For 11 crystals that contain tellurium, the table gives Young's modulus, elastic constant C12 and formation energy. The values come from SevenNet-l3i5 calculations run in SevenNet 0.13.0.

```
crystal	structure	Young's modulus (GPa)	C12 (GPa)	formation energy (eV/atom)
Al2TeC	R3m	71.5	60	-0.063
GeSnTe2	P4/mmm	69.2	50	-0.169
Zn2SnTeSe2	P-3m1	50.5	42	-0.322
In3Te2S	P-3m1	42.6	33	-0.333
SnPb3Te3S	P4/mmm	52.1	41	-0.387
AlGaCdTe4	I-4	35.2	15	-0.439
SnPb2TeSe2	P-3m1	55.6	25	-0.469
Zn3Cd2Te2S3	R3m	43.4	41	-0.551
LiAlTe2	R-3m	45.6	26	-0.599
Ba2CoNiTe4	P4mm	34.2	34	-0.916
Mg5Te4S	R3m	35.0	26	-0.949
```

The highest formation energy in the table belongs to Al2TeC, at −0.063 eV/atom, and the lowest to Mg5Te4S, at −0.949 eV/atom. On the whole, formation energy follows Young's modulus: where the Young's modulus is higher, the formation energy tends to be higher.

The trend does not hold for SnPb2TeSe2 and In3Te2S. Although the Young's modulus of SnPb2TeSe2 is higher (55.6 GPa versus 42.6 GPa), its formation energy is lower (−0.469 eV/atom versus −0.333 eV/atom). LiAlTe2 and AlGaCdTe4 are another exception. LiAlTe2 has the higher Young's modulus (45.6 GPa against 35.2 GPa), yet its formation energy is lower, at −0.599 eV/atom compared with −0.439 eV/atom. AlGaCdTe4 and Mg5Te4S have nearly the same Young's modulus, 35.2 GPa and 35.0 GPa, but clearly different formation energies, −0.439 eV/atom and −0.949 eV/atom.